## Calculated mean nearest-neighbour distance and formation energy for crystals that contain strontium

Calculations with PBE in CP2K 2026.2 gave the mean nearest-neighbour distance and formation energy of the 7 crystals that contain strontium listed here. The mean atomic mass was not a result of the calculations. It followed directly from the formula.

<table>
<tr><th>crystal</th><th>mean atomic mass (u)</th><th>mean nearest-neighbour distance (Å)</th><th>formation energy (eV/atom)</th></tr>
<tr><td>BaSrTi2O6 (R3m)</td><td>41.67</td><td>2.052</td><td>-3.1219</td></tr>
<tr><td>Sr2TiN2Cl2 (I4/mmm)</td><td>46.00</td><td>2.413</td><td>-1.6996</td></tr>
<tr><td>Sr2BiH (P4/mmm)</td><td>96.31</td><td>2.893</td><td>-0.7042</td></tr>
<tr><td>Sr2ZrSnO6 (I4/m)</td><td>48.12</td><td>2.208</td><td>-2.7058</td></tr>
<tr><td>Sr3BiAs (Pm-3m)</td><td>109.35</td><td>3.198</td><td>-0.8820</td></tr>
<tr><td>SrAl2Ga2 (P-3m1)</td><td>56.21</td><td>2.744</td><td>-0.1944</td></tr>
<tr><td>BaSrTi2O6 (Imm2)</td><td>41.67</td><td>2.061</td><td>-3.1057</td></tr>
</table>

As a tendency, the formation energy was higher for crystals with a larger mean nearest-neighbour distance. Sr3BiAs was an exception when compared with SrAl2Ga2. Its mean nearest-neighbour distance was larger, 3.198 Å against 2.744 Å, and yet its formation energy was lower, -0.8820 eV/atom against -0.1944 eV/atom.